Calculated formation energy, effective electron mass and minimum direct gap of crystals of space group C222

Given below: formation energy, effective electron mass and minimum direct gap of 8 crystals of space group C222. All values were calculated with LDA, using GPAW.

| crystal | formation energy (eV/atom) | electron mass (mₑ) | minimum direct gap (eV) |
|---|---|---|---|
| Zn5CdTe6 | -0.267 | 0.06 | 0.5 |
| SnC2O6 | -1.289 | 0.66 | 1.8 |
| Ge2SnO6 | -1.659 | 0.40 | 2.6 |
| TiGe2O6 | -2.244 | 1.43 | 4.2 |
| ZrGe2O6 | -2.332 | 0.74 | 4.3 |
| Si2CO6 | -2.350 | 0.55 | 5.9 |
| HfSi2O6 | -3.156 | 0.56 | 5.0 |
| Zr3HfO8 | -3.818 | 0.59 | 4.1 |

Crystals with a larger minimum direct gap mostly have a lower formation energy. ZrGe2O6 and Zr3HfO8 go against this. ZrGe2O6 has the larger minimum direct gap (4.3 eV against 4.1 eV), yet its formation energy is higher: -2.332 eV/atom against -3.818 eV/atom.